Here are outward shift of the neighbours, maximum shift of a host atom and maximum gap near the Fermi level for 12 point defects in crystals that contain oxygen. All values come from PBE calculations run in Quantum ESPRESSO.

```
crystal    crystal structure                                                                 defect  mean outward shift of neighbours (Å)  max. shift of a host atom (Å)  max. gap near the Fermi level (eV)
LaYO3                   P3m1                       Y-on-La antisite (site 2 of 3), cell of 45 atoms                                −0.076                            0.1                               3.946
AlInCu2O4               R-3m                                    Cu-on-Al antisite, cell of 32 atoms                                 0.119                            0.1                               0.399
AlGa2InO6                 R3                      In-on-Ga antisite (site 2 of 2), cell of 40 atoms                                 0.111                            0.1                               2.492
Li2TaNbO6                 R3                              O vacancy (site 2 of 2), cell of 39 atoms                                 0.057                            0.1                               3.002
ScNbO4                Pmc2_1                              O vacancy (site 4 of 4), cell of 23 atoms                                 0.016                            0.1                               2.285
GaIn2BiO6                 R3                      Bi-on-In antisite (site 1 of 2), cell of 30 atoms                                 0.143                            0.2                               1.853
Zr2HfTiO8                 Pm                      Ti-on-Zr antisite (4-fold site), cell of 24 atoms                                −0.157                            0.2                               2.617
Al2O3                   C2/m                              O vacancy (site 3 of 3), cell of 29 atoms                                −0.027                            0.2                               3.376
InAgO2                  R-3m                                           In vacancy, cell of 27 atoms                                 0.274                            0.3                               0.800
Li2CdGeO4             C222_1                             O vacancy (next to 1 Ge), cell of 31 atoms                                −0.120                            0.5                               2.379
BaTiO3                  P4mm  Ti vacancy, −2.4% biaxial strain in the (001) plane, cell of 29 atoms                                 0.228                            0.6                               2.264
LiTaO3                   R3c                                           Ta vacancy, cell of 39 atoms                                 0.268                            0.9                               2.320
```

Roughly speaking, maximum gap near the Fermi level runs against outward shift of the neighbours: a larger outward shift of the neighbours mostly goes with a smaller maximum gap near the Fermi level. The O vacancy in Li2TaNbO6 and the O vacancy in Li2CdGeO4 don't fit this. The outward shift of the neighbours of the O vacancy in Li2TaNbO6 is larger (0.057 Å vs. −0.120 Å), but its maximum gap near the Fermi level of 3.002 eV is larger than the 2.379 eV of the O vacancy in Li2CdGeO4.